### Ionisation energy and band gap, computed for films that contain arsenic

Values of ionisation energy and band gap for 7 films that contain arsenic are given below. They were computed with SIESTA using optB88-vdW. Input structures: relaxed with PBE.

| crystal | crystal structure | film | ionisation energy (eV) | band gap (eV) |
|---|---|---|---|---|
| GaInAs2(11-20) | P3m1 | 8.4 Å | 5.200 | 1.13 |
| AlGa2As2N(010) | Imm2 | 3.8 Å | 4.582 | 0.85 |
| In2AsP(110) | I-42d | 6.4 Å | 5.117 | 0.66 |
| SrZn2As2(11-20) | P-3m1 | 6.4 Å | 3.937 | 0.65 |
| AlGa2As3(010) | Imm2 | 6.1 Å | 5.351 | 0.46 |
| In2SbAs(100) | P-4m2 | 6.8 Å | 4.713 | 0.35 |
| Ga2SbAs(11-20) | R3m | 6.4 Å | 4.859 | 0.23 |

There is no evident relation between ionisation energy and band gap among these crystals. The largest band gap in the table is that of GaInAs2(11-20) (1.13 eV), the smallest that of Ga2SbAs(11-20) (0.23 eV).